Listed below are the densities of 18 crystals of space group R3m, as calculated with PBE in VASP. The mean atomic mass is not a result of the calculations. It follows directly from the chemical formula.

| crystal | mean atomic mass (u) | density (g/cm³) |
|---|---|---|
| GeSe5 | 78 | 5.0 |
| Sn2Sb | 120 | 6.5 |
| KF | 29 | 1.8 |
| BeTe4 | 104 | 5.6 |
| Ge2S | 59 | 5.0 |
| KBr | 60 | 1.9 |
| WH3Cl4 | 41 | 2.8 |
| PrScO | 67 | 5.2 |
| Be2Se3 | 51 | 4.6 |
| Na3YbGeSe | 66 | 4.2 |
| BeSiSb2 | 70 | 4.7 |
| B3C2 | 11 | 2.5 |
| TiC | 30 | 4.9 |
| CsI | 130 | 3.6 |
| ZnCd3Se3S | 84 | 5.1 |
| MgS | 28 | 2.0 |
| SnTe | 123 | 6.1 |
| Tl2H | 137 | 9.4 |

Across the table, a higher mean atomic mass is mostly found in crystals whose density is higher. Against this tendency, PrScO has a higher density than CsI (5.2 g/cm³ against 3.6 g/cm³) but a lower mean atomic mass (67 u against 130 u). More room per atom makes CsI less dense than PrScO, despite its heavier atoms. The volume per atom is 60.6 Å³ for CsI and 21.4 Å³ for PrScO. Of all entries, Tl2H has the highest density (9.4 g/cm³) and KF the lowest (1.8 g/cm³).